## Calculated mean nearest-neighbour distance and surface energy for films that contain lead

Here are 9 films that contain lead with their mean nearest-neighbour distance and surface energy. The values were calculated with PET-OMAD-S, using UPET 0.3.1.

| crystal | crystal structure | film | mean nearest-neighbour distance (Å) | surface energy (J/m²) |
|---|---|---|---|---|
| TaPbSe2(11-20) | P-6m2 | 6.8 Å | 2.63 | 0.90 |
| PbS(110) | rock salt | 10.4 Å | 2.84 | 0.55 |
| Pb3TeSe2(010) | C2/c | 6.6 Å | 3.01 | 0.53 |
| CdPbTe2(11-20) | R-3m | 6.6 Å | 2.92 | 0.43 |
| Pb5Te2Se3(100) | C2/m | 19.1 Å | 2.96 | 0.40 |
| SnPb4Se5(11-20) | R-3m | 8.6 Å | 2.83 | 0.32 |
| PbTe(001) | rock salt | 9.7 Å | 3.14 | 0.25 |
| MgPbS2(010) | Pmmn | 17.1 Å | 2.62 | 0.18 |
| PbSe(001) | rock salt | 6.2 Å | 2.79 | 0.17 |

I could not find any clear connection between the mean nearest-neighbour distance and the surface energy in these crystals.